Overview of mean nearest-neighbour distance, density, lattice parameter b and band gap in crystals of space group P2/m that contain sulfur

For this table we calculated the mean nearest-neighbour distance, density, lattice parameter b and band gap of 8 crystals of space group P2/m that contain sulfur, using LDA as implemented in GPAW.

| crystal | mean nearest-neighbour distance (Å) | density (g/cm³) | b (Å) | band gap (eV) |
|---|---|---|---|---|
| Al2Si2TeS | 2.374 | 3.2 | 3.826 | 0.792 |
| PtSnS4 | 2.395 | 6.3 | 3.704 | 0.000 |
| AlCdS2Cl | 2.412 | 3.7 | 3.419 | 1.259 |
| HfPtS4 | 2.417 | 7.3 | 3.558 | 0.535 |
| ScCdS2Cl | 2.514 | 4.1 | 3.577 | 0.751 |
| InCdS2Cl | 2.521 | 4.9 | 3.656 | 0.607 |
| HfSeS | 2.552 | 7.3 | 3.612 | 0.165 |
| SnSeS | 2.609 | 5.5 | 3.714 | 0.595 |

The band gap spans from 0.000 eV for PtSnS4 up to 1.259 eV for AlCdS2Cl. Crystals with a larger band gap tend to have a lower density, though not in every case. An example that goes the other way: the band gap of HfPtS4 (0.535 eV) is larger than that of PtSnS4 (0.000 eV), and still HfPtS4 has a higher density, 7.3 g/cm³ compared with 6.3 g/cm³. Averaged over the 3 crystals that contain cadmium, the band gap is 0.872 eV. For the remaining crystals it is 0.417 eV.

Measured band gaps are usually larger than those calculated with LDA.